The table lists elastic constant C11, bulk modulus and elastic constant C33 for 19 crystals of space group P-6m2, all computed with SevenNet-l3i5 in SevenNet 0.13.0.

```
crystal     C11 (GPa)  bulk modulus (GPa)  C33 (GPa)
VMo2C3          537.1               348.2      801.8
Nb3CN2          483.5               309.4      710.1
TaNbC2          454.4               296.1      756.6
Ta2NbVC4        371.3               226.5      613.6
MnFeNi2         294.3               182.8      511.9
TiTaCo6         292.5               217.8      329.8
AlCo6Mo         291.8               210.6      373.2
Al2AgAuO4       271.5               160.4      398.5
Al2Co3Rh3       262.1               187.3      286.5
NbAlWC          242.3               171.2      296.4
ZnCr4SiC2       225.7               183.5      376.6
Ir6GePb         201.9               179.4      354.9
Pd4GePb         165.8               134.7      182.9
Ti2PBr          140.4                73.8      208.7
Na2TaZnO4       138.7                63.1       52.5
Zr6BiSb         130.6               104.4      161.1
EuAl9PdRh       130.0                80.1       73.6
CdAgN            94.1                75.4      198.4
Eu2Sc2As2C       84.8                66.3      136.0
```

Where the elastic constant C11 is higher, the bulk modulus is mostly higher as well. Al2AgAuO4 and ZnCr4SiC2 go against this: Al2AgAuO4 has the higher elastic constant C11 (271.5 GPa vs 225.7 GPa), yet its bulk modulus is lower (160.4 GPa vs 183.5 GPa). A further case is Na2TaZnO4, whose elastic constant C11 of 138.7 GPa is higher than the 94.1 GPa of CdAgN, even though its bulk modulus of 63.1 GPa is lower than the 75.4 GPa of CdAgN.